**Computed density, band gap and mean nearest-neighbour distance for crystals that contain tin**

The table lists 8 crystals that contain tin. For each crystal it gives the density, band gap and mean nearest-neighbour distance. All values were calculated with HSE06 in VASP.

```
crystal,structure,density (g/cm³),band gap (eV),mean nearest-neighbour distance (Å)
CaSn3Se4,Pm-3m,5.5,0.000,2.9991
BaSnPbO4,Cmc2_1,7.7,4.085,2.1611
CdCu2SnS4,I-4,4.7,1.265,2.3736
SnO2,P6_322,3.4,3.933,1.9202
Sn2SO3,R-3m,5.3,3.181,2.1687
Be2SiSnSb2As2,P1,5.0,0.745,2.3656
TiSnO3,P4mm,5.3,2.234,1.9405
ZnIn2SnP4,Pmm2,4.6,1.130,2.4681
```

The largest band gap belongs to BaSnPbO4, with 4.085 eV. The smallest belongs to CaSn3Se4, with 0.000 eV. The mean nearest-neighbour distance mostly falls as the band gap grows. A few crystals may break this pattern. Compare BaSnPbO4 with SnO2. The band gap is larger for BaSnPbO4, at 4.085 eV against 3.933 eV. The mean nearest-neighbour distance of BaSnPbO4, 2.1611 Å, is nevertheless larger than that of SnO2, 1.9202 Å. The 4 crystals that contain oxygen have a mean band gap of 3.358 eV. The remaining crystals average 0.785 eV.